The table lists 18 films with (101) faces together with their work function and density of states near the Fermi level, calculated with PBEsol in CP2K 2026.2.

| crystal | crystal structure | film | work function (eV) | DOS within 0.2 eV of the Fermi level (states/eV per atom) |
|---|---|---|---|---|
| Nb8Ru(101) | – | 9 Å, Nb at the surface | 3.78 | 1.00 |
| AlPt3(101) | I4/mcm | 8.9 Å | 5.36 | 0.88 |
| TlNi2Se2(101) | I4/mmm | 11.0 Å | 4.85 | 0.85 |
| Zr2Nb3Rh5(101) | – | 11 Å, Zr at the surface | 4.27 | 0.84 |
| Hf3Si2(101) | – | 8 Å, Hf at the surface | 3.90 | 0.77 |
| Fe2B(101) | I4/mcm | 6.4 Å | 4.07 | 0.74 |
| NbRh(101) | – | 11 Å, Nb at the surface | 4.56 | 0.71 |
| Hf13Ta2Si10(101) | – | 8 Å, Ta at the surface | 4.24 | 0.69 |
| Ta2Nb3Rh5(101) | – | 11 Å, Ta at the surface | 4.76 | 0.65 |
| BaFe2As2(101) | I4/mmm | 3.7 Å | 4.16 | 0.60 |
| TiH2(101) | – | 8 Å, H at the surface | 4.33 | 0.53 |
| Ti3H4F2(101) | – | 8 Å, F at the surface | 4.08 | 0.53 |
| In(101) | I4/mmm | 12.9 Å | 3.80 | 0.49 |
| AgO(101) | P4_2/mmc | 5.6 Å | 5.81 | 0.45 |
| TlCu2S2(101) | I4/mmm | 7.1 Å | 5.40 | 0.45 |
| NiRuSi4(101) | P4/mmm | 6.3 Å | 5.22 | 0.42 |
| Ti3H4Cl2(101) | – | 8 Å, Cl at the surface | 3.74 | 0.40 |
| Al2Cu(101) | I4/mcm | 7.5 Å | 4.48 | 0.33 |

With respect to the density of states near the Fermi level, the extremes are Nb8Ru(101) at 1.00 states/eV per atom and Al2Cu(101) at 0.33 states/eV per atom. For the crystals in the table, the density of states near the Fermi level does not follow the work function in any evident way. The 4 crystals that contain niobium have a mean density of states near the Fermi level of 0.80 states/eV per atom. For the remaining crystals the mean is 0.58 states/eV per atom.